## Formation energies of crystals of space group Pm

For 16 crystals of space group Pm we calculated the formation energies with PBE+D3(BJ) in GPAW, and the table collects those values. You get the mean atomic mass straight from the formula, so it isn't a calculated result.

| crystal | mean atomic mass (u) | formation energy (eV/atom) |
|---|---|---|
| GaGeSnSb3Te8 | 117.65 | -0.078 |
| GaGeSnSb3Se8 | 89.87 | -0.196 |
| Pt2TeSeS2 | 110.14 | -0.307 |
| Mo2Sn2Se7S | 84.51 | -0.364 |
| GaInTeSe | 97.78 | -0.382 |
| V2Mo2Te5Se3 | 97.39 | -0.392 |
| ReMoTe2S2 | 100.25 | -0.411 |
| Ti2Re2TeSe7 | 95.71 | -0.569 |
| NbSnSe3S | 80.10 | -0.602 |
| TiSnTe2S2 | 80.98 | -0.651 |
| ZrTaTe3S | 114.51 | -0.778 |
| Ti3MoTe3Se4S | 80.86 | -0.780 |
| TiMo3Se4S4 | 64.99 | -0.896 |
| ZrHfTe2S2 | 98.17 | -1.269 |
| Hf2I3Br3 | 122.17 | -1.379 |
| Mg2PbIBr5 | 86.91 | -1.443 |

For formation energy and mean atomic mass, there's no clear pattern across the table.